The table lists the maximum atomic spin moment and gap between filled and empty levels of 6 point defects in crystals that contain fluorine, calculated with PBEsol in GPAW. Before these calculations, all structures had been relaxed with r2SCAN.

```
crystal,crystal structure,defect,max. spin moment of an atom (μB),gap between filled and empty levels (eV)
HfSF2,P4/mmm,"F vacancy, cell of 31 atoms",0.172,0.380
MnF2,P4_2/mnm,"Fe-doped, cell of 24 atoms",4.415,0.192
ZnF2,rutile,"Cu-doped, cell of 24 atoms",0.727,0.161
ZrZnF6,Fm-3m,16.7% O,0.509,0.000
GaF3,R-3c,"Hg-doped, cell of 32 atoms",0.309,0.000
NaZr2CoF11,C2/m,9.09% O,3.069,0.000
```

Here the gap between filled and empty levels shows no consistent relation to the maximum atomic spin moment.